**Results for films with (111) faces: surface energy, band gap and ionisation energy**

The table below lists the surface energy, band gap and ionisation energy of 8 films with (111) faces, all calculated with r2SCAN in VASP 6.6.1.

| crystal | crystal structure | film | surface energy (J/m²) | band gap (eV) | ionisation energy (eV) |
|---|---|---|---|---|---|
| SrF2(111) | fluorite | 16.6 Å | 0.4 | 7.24 | 8.1 |
| BaCl2(111) | fluorite | 4.3 Å | 0.2 | 5.89 | 7.4 |
| Rb2TeCl6(111) | Fm-3m | 18.3 Å | 0.1 | 2.84 | 6.3 |
| Rb2PdCl6(111) | Fm-3m | 5.7 Å | 0.1 | 1.80 | 7.0 |
| Ca2Si(111) | antifluorite | 8.3 Å | 0.5 | 1.05 | 2.9 |
| Cs2PtI6(111) | Fm-3m | 13.0 Å | 0.1 | 0.98 | 5.7 |
| Cu2O(111) | Pn-3m | 7.2 Å | 1.0 | 0.75 | 4.9 |
| Mg2Sn(111) | antifluorite | 11.7 Å | 0.5 | 0.48 | 3.5 |

At the top end of the ionisation energy values sits SrF2(111) with 8.1 eV. At the bottom end is Ca2Si(111) with 2.9 eV. As a rule, though not a strict one, the ionisation energy increases along with the band gap. One departure concerns Ca2Si(111) and Cu2O(111). With 1.05 eV, Ca2Si(111) has a larger band gap than Cu2O(111) with 0.75 eV, but its ionisation energy is lower: 2.9 eV compared with 4.9 eV.